This table holds calculated band gaps for 8 crystals of space group Cm. The method is PW91, and the program is SIESTA. All crystal structures had first been relaxed with PBE. The column of mean atomic mass follows directly from each formula.

| crystal | band gap (eV) | mean atomic mass (u) |
|---|---|---|
| Si3Ge2SnN8 | 1.67 | 33 |
| YAlGaN3 | 2.40 | 38 |
| ZnCuSn2O6 | 0.00 | 46 |
| ZnCdSn2O6 | 1.00 | 51 |
| TaNbP2 | 0.00 | 84 |
| Sc2Ge2Te4S | 0.62 | 86 |
| GaIn3As4 | 0.00 | 89 |
| Ta3Nb3As2P4 | 0.00 | 91 |

By and large, the crystals with the higher mean atomic mass are those with the smaller band gap. Compare Sc2Ge2Te4S with ZnCuSn2O6. With 86 u, Sc2Ge2Te4S has the higher mean atomic mass (against 46 u), yet its band gap of 0.62 eV is larger than the 0.00 eV of ZnCuSn2O6.

PW91 usually gives band gaps smaller than those measured.